Listed below are 8 crystals of space group P4mm that contain gold together with their formation energy, maximum atomic spin moment and lattice parameter a. These quantities were computed with PBE, and the calculations were run in VASP. The column for mean atomic mass is derived from the composition of each crystal rather than from the calculations.

| crystal | formation energy (eV/atom) | max. spin moment of an atom (μB) | a (Å) | mean atomic mass (u) |
|---|---|---|---|---|
| Co3Au5 | 0.132 | 1.86 | 2.84 | 145.2 |
| Ni3Au5 | 0.052 | 0.49 | 2.92 | 145.1 |
| ZrInFeAu | -0.210 | 1.65 | 3.36 | 114.7 |
| ZrMnInAu | -0.178 | 3.17 | 3.46 | 114.5 |
| Fe2Cu19Au7 | -0.018 | 2.84 | 3.77 | 96.4 |
| Cd3CoAgAu3 | 0.049 | 1.51 | 4.27 | 136.9 |
| La2MnAl6Au | -0.454 | 3.30 | 4.33 | 69.2 |
| BaTiAl4Au4 | -0.416 | 0.74 | 4.40 | 108.1 |

The values of the lattice parameter a span the interval between 2.84 Å, found for Co3Au5, and 4.40 Å, found for BaTiAl4Au4. As a rule, though with some deviations, the crystals whose mean atomic mass is higher are those whose lattice parameter a is smaller. A counterexample is provided by Cd3CoAgAu3 and ZrMnInAu. With a mean atomic mass of 136.9 u, Cd3CoAgAu3 exceeds the 114.5 u of ZrMnInAu in this respect, yet its lattice parameter a is larger: 4.27 Å, as opposed to 3.46 Å for ZrMnInAu.